A look at the effective hole mass and mean nearest-neighbour distance of crystals that contain sulfur

The table below lists the effective hole mass and mean nearest-neighbour distance of 18 crystals that contain sulfur. I calculated all values with AM05 in VASP.

| crystal | hole mass (mₑ) | mean nearest-neighbour distance (Å) |
|---|---|---|
| HfSnSO2 (P4/mmm) | 0.118 | 2.3035 |
| Ge3TeSeS (P3m1) | 0.138 | 2.6810 |
| GaCuTeS (Cc) | 0.228 | 2.3574 |
| Zn3CdTe2S2 (Cmm2) | 0.233 | 2.4617 |
| Zn4Te2SeS (C2) | 0.280 | 2.4565 |
| Al4CdAs4S (R3m) | 0.282 | 2.4354 |
| Mg2Ag2CS (P4mm) | 0.317 | 2.2257 |
| MgPbS2 (R-3m) | 0.330 | 2.7229 |
| SrMgS2 (P4/mmm) | 0.446 | 2.8364 |
| Mg6TeSeS4 (P3m1) | 0.459 | 2.4881 |
| CaS (rock salt) | 0.481 | 2.8295 |
| SrS (rock salt) | 0.510 | 3.0017 |
| Na2AlGaS4 (I-4) | 0.743 | 2.3952 |
| AlAgS2 (P3m1) | 0.753 | 2.3994 |
| InPS4 (I-4) | 0.872 | 2.1232 |
| ZrSn3S8 (R-3m) | 0.925 | 2.5731 |
| BaMoS4 (I4_1/a) | 1.170 | 2.3533 |
| ScPS4 (I-4) | 1.589 | 2.1238 |

There is no obvious pattern connecting the mean nearest-neighbour distance with the effective hole mass in this set. Nearly equal mean nearest-neighbour distances need not mean similar effective hole masses. InPS4 has 2.1232 Å and 0.872 mₑ, ScPS4 has 2.1238 Å and 1.589 mₑ.